7 crystals that contain strontium. Columns: mean nearest-neighbour distance, effective hole mass and minimum direct gap. Values calculated with PBE, run in VASP.

| crystal | structure | mean nearest-neighbour distance (Å) | hole mass (mₑ) | minimum direct gap (eV) |
|---|---|---|---|---|
| SrMoGeO6 | P312 | 1.996 | 2.579 | 1.972 |
| SrLiLaTi3O9 | P3m1 | 1.998 | 1.410 | 2.340 |
| Sr2TiPbO6 | P4mm | 2.107 | 1.530 | 1.232 |
| Sr2HfSnO6 | Fm-3m | 2.232 | 1.212 | 3.765 |
| SrAgSeBr | P4/nmm | 2.949 | 0.547 | 0.724 |
| BaSrMg4Bi4 | P-3m1 | 3.089 | 0.086 | 0.401 |
| SrTe | rock salt | 3.363 | 0.352 | 2.488 |

In most rows a larger effective hole mass goes with a smaller mean nearest-neighbour distance. Sr2TiPbO6 vs SrLiLaTi3O9: the effective hole mass of Sr2TiPbO6 is larger (1.530 mₑ vs 1.410 mₑ), its mean nearest-neighbour distance larger (2.107 Å vs 1.998 Å). Contrary to the trend. Of all entries, SrTe has the largest mean nearest-neighbour distance and SrMoGeO6 the smallest (3.363 Å and 1.996 Å).